Calculated density of states near the Fermi level, change in volume per atom and distance to the site's neighbours of point defects in crystals that contain boron

The table lists the density of states near the Fermi level, change in volume per atom and distance to the site's neighbours of 17 point defects in crystals that contain boron, calculated with HSE06 in the unnamed code.

```
crystal  crystal structure                      defect  DOS within 0.4 eV of the Fermi level (states/eV per atom)  change in volume (%)  mean distance to neighbours (Å)
ZrB2                P6/mmm   W-doped, cell of 24 atoms                                                      0.142                 -2.33                           2.4894
B13C2                 R-3m  Ga-doped, cell of 60 atoms                                                      0.086                  2.18                           2.1162
Ru2B3             P6_3/mmc  Ni-doped, cell of 40 atoms                                                      0.170                 -0.52                           2.1235
YB4                 P4/mbm  Ca-doped, cell of 40 atoms                                                      0.103                  0.35                           2.8187
ScB2                P6/mmm   N-doped, cell of 24 atoms                                                      0.214                 -2.07                           1.8133
NbB                   Cmcm   P-doped, cell of 28 atoms                                                      0.233                  1.84                           2.0593
MnB2                P6/mmm   S-doped, cell of 24 atoms                                                      0.201                 12.31                           1.9088
W2B                 I4/mcm  Cr-doped, cell of 24 atoms                                                      0.399                 -1.40                           2.7122
VB2                 P6/mmm  Hf-doped, cell of 24 atoms                                                      0.290                  4.03                           2.3553
NbB2                P6/mmm                    12.5% Al                                                      0.284                  9.46                           2.0186
B7P2N5                 R3m                    12.5% Si                                                      0.041                 -0.01                           1.8891
WB2               P6_3/mmc                    3.12% Ga                                                      0.220                  2.63                           1.9105
Fe5SiB2             I4/mcm  Al-doped, cell of 32 atoms                                                      0.281                  3.22                           2.3514
AgBF5                 P4/n                       10% O                                                      0.208                 -2.42                           1.9637
HfB2                P6/mmm   S-doped, cell of 54 atoms                                                      0.154                  1.11                           1.9840
Nb5Ge3B           P6_3/mcm                    8.33% Sb                                                      0.395                  1.18                           2.9476
YB6                  Pm-3m  Al-doped, cell of 28 atoms                                                      0.119                  6.81                           2.0115
```

There is no obvious connection here between the change in volume per atom and the density of states near the Fermi level. Among these crystals, the change in volume per atom is largest for S-doped MnB2 and smallest for AgBF5 with 10% O, at 12.31 % and -2.42 % respectively.